### Crystals of space group Pmm2 that contain phosphorus: lattice parameter a and lattice thermal conductivity at 300 K

For each of 12 crystals of space group Pmm2 that contain phosphorus, the table gives lattice parameter a and lattice thermal conductivity at 300 K. Values are results of r2SCAN calculations carried out with the unnamed code.

| crystal | a (Å) | lattice thermal conductivity at 300 K (W/(m K)) |
|---|---|---|
| GaIn5BiP5 | 4.21 | 5.91 |
| Ga6Sb5P | 4.26 | 17.74 |
| Al3BAsP3 | 3.71 | 27.18 |
| Al3InAsP3 | 3.98 | 32.59 |
| Al3GaAsP3 | 3.91 | 46.85 |
| Al6Sb5P | 4.28 | 28.73 |
| In6Sb5P | 4.56 | 9.59 |
| Ga2In2AsP3 | 4.05 | 29.41 |
| GaIn5AsP5 | 4.14 | 24.23 |
| GaIn5SbP5 | 4.19 | 13.93 |
| GaIn3P4 | 4.09 | 40.94 |
| Al3InP4 | 3.94 | 32.12 |

Of the crystals listed, Al3GaAsP3 has the highest lattice thermal conductivity at 300 K, at 46.85 W/(m K), and GaIn5BiP5 the lowest, at 5.91 W/(m K). A larger lattice parameter a mostly goes with a lower lattice thermal conductivity at 300 K in this set. A counterexample is GaIn3P4 against Al3BAsP3: its lattice parameter a is larger (4.09 Å against 3.71 Å), but its lattice thermal conductivity at 300 K of 40.94 W/(m K) is higher than the 27.18 W/(m K) of Al3BAsP3. A mean lattice thermal conductivity at 300 K of 33.49 W/(m K) is found for the 5 crystals that contain aluminium, and one of 20.25 W/(m K) for the rest. In the series GaIn5AsP5 24.23 W/(m K), GaIn5SbP5 13.93 W/(m K), GaIn5BiP5 5.91 W/(m K), where one element is replaced by the next heavier member of its group, the lattice thermal conductivity at 300 K falls monotonically.